This page collects the calculated maximum shift of a host atom, outward shift of the neighbours, density of states near the Fermi level and defect formation energy of 14 sulfur vacancies, obtained with PBE+D3(BJ) in GPAW 26.7.0.

| crystal | crystal structure | defect | max. shift of a host atom (Å) | mean outward shift of neighbours (Å) | DOS within 0.4 eV of the Fermi level (states/eV per atom) | defect formation energy (eV) |
|---|---|---|---|---|---|---|
| Ta2ReWS8 | Pmm2 | S vacancy (next to 2 Ta and 1 W), cell of 23 atoms | 0.11 | −0.081 | 0.188 | 3.29 |
| ReSnS4 | P-6m2 | S vacancy (next to 3 Sn), cell of 23 atoms | 0.16 | −0.058 | 0.493 | 1.39 |
| NbWMo2S8 | Pmm2 | S vacancy (site 4 of 4), cell of 23 atoms | 0.09 | −0.052 | 0.237 | 3.33 |
| TaWS4 | P-6m2 | S vacancy (next to 3 W), cell of 23 atoms | 0.04 | −0.036 | 0.388 | 3.83 |
| NbW2MoS8 | P-6m2 | S vacancy (site 3 of 4), cell of 35 atoms | 0.03 | −0.025 | 0.203 | 3.58 |
| NbMoSe2S2 | P3m1 | S vacancy (next to 3 Mo), cell of 23 atoms | 0.06 | −0.015 | 0.475 | 3.64 |
| P4Se3S3 | Cm | S vacancy (3-fold site), cell of 29 atoms | 0.13 | 0.009 | 0.217 | 1.78 |
| Sn2TeS3 | P3m1 | S vacancy (site 1 of 3), cell of 23 atoms | 0.62 | 0.017 | 0.286 | 1.88 |
| NbMoS4 | P-6m2 | S vacancy (next to 3 Nb), cell of 23 atoms | 0.27 | 0.121 | 0.273 | 2.80 |
| NbWS4 | P-6m2 | S vacancy (next to 3 Nb), cell of 23 atoms | 0.27 | 0.122 | 0.281 | 2.84 |
| TaMoS4 | P-6m2 | S vacancy (next to 3 Ta), cell of 23 atoms | 0.30 | 0.142 | 0.250 | 3.15 |
| VMoS4 | P-6m2 | S vacancy (next to 3 V), cell of 23 atoms | 0.51 | 0.186 | 0.241 | 2.06 |
| TiMoS4 | P-6m2 | S vacancy (next to 3 Ti), cell of 23 atoms | 0.58 | 0.218 | 0.265 | 1.82 |
| HfSeS | P-6m2 | S vacancy, cell of 23 atoms | 1.36 | 0.296 | 0.192 | 2.11 |

- A larger outward shift of the neighbours tends to go with a larger maximum shift of a host atom.
- The S vacancy in NbW2MoS8 and the S vacancy in Ta2ReWS8 are an exception. With −0.025 Å against −0.081 Å, the S vacancy in NbW2MoS8 has the larger outward shift of the neighbours, yet its maximum shift of a host atom of 0.03 Å is smaller than the 0.11 Å of the S vacancy in Ta2ReWS8.
- Of the crystals, 5 contain tungsten. Their mean maximum shift of a host atom is 0.11 Å, against 0.44 Å for the others.

Only neutral defects are considered, and the pure elements serve as the source and sink for exchanged atoms.